The values in this table were calculated, not taken from elsewhere: band gaps for 15 crystals of space group Cmmm that contain chlorine, from PBE runs in VASP 6.6.1. Unlike the other columns, the mean atomic mass came from the formula alone.

```
crystal        band gap (eV)  mean atomic mass (u)
Li4BrCl3               5.424                    27
Cs3RbCl4               4.933                    78
RbKSr2Cl6              4.806                    51
Sr2Cl2O                3.447                    52
Ba2Cl2O                2.925                    72
K4NaAgCl6              2.782                    42
CsPbCl2F               2.423                    86
Cs2CdPbBr3Cl3          1.692                    93
MnZnCl4                1.386                    44
Li2CoCl4               0.373                    31
K2PbPCl                0.000                    70
VNCl                   0.000                    33
TaBiN2Cl2              0.000                    81
NbBiN2Cl2              0.000                    67
BiSbN2Cl2              0.000                    72
```

The 4 crystals that contain nitrogen had a mean band gap of 0.000 eV, against 2.745 eV for the rest. In this table the band gap and the mean atomic mass showed no clear relation.